### Crystals of three elements: bulk modulus, formation energy, elastic constant C33 and Debye temperature

I ran PBEsol calculations in the unnamed plane-wave code for 10 crystals of three elements, and the table collects the resulting bulk modulus, formation energy, elastic constant C33 and Debye temperature.

| crystal | bulk modulus (GPa) | formation energy (eV/atom) | C33 (GPa) | elastic Debye temperature (K) |
|---|---|---|---|---|
| Pb2SeS (R-3m) | 57 | −0.5487 | 81 | 218 |
| CdSn4S5 (I4) | 56 | −0.4772 | 119 | 249 |
| Zn6Se5S (R3) | 67 | −0.6883 | 128 | 282 |
| Ni3Sn2P2 (R-3m) | 118 | −0.3117 | 189 | 321 |
| MnCoF6 (R-3) | 30 | −2.1072 | 98 | 422 |
| Ce2GdO3 (P-3m1) | 161 | −2.9514 | 247 | 425 |
| Ta4NbC5 (P-6m2) | 305 | −0.2472 | 766 | 485 |
| NbAlC2 (P3m1) | 191 | 0.0401 | 239 | 552 |
| TiTaN2 (P-6m2) | 324 | −1.5721 | 657 | 631 |
| Si4PbC5 (I-4m2) | 193 | 0.1792 | 318 | 741 |

Of all the crystals in the table, Ta4NbC5 has the highest elastic constant C33, 766 GPa. The lowest elastic constant C33, 81 GPa, belongs to Pb2SeS. I see a general tendency for the bulk modulus to be higher when the elastic constant C33 is higher. It is a tendency, not a law. The tendency does not hold for CdSn4S5 compared with Pb2SeS. Although the elastic constant C33 of CdSn4S5 is higher (119 GPa against 81 GPa), its bulk modulus, 56 GPa, is lower than the 57 GPa of Pb2SeS. The 3 crystals that contain sulfur average 109 GPa in elastic constant C33. The remaining ones average 359 GPa.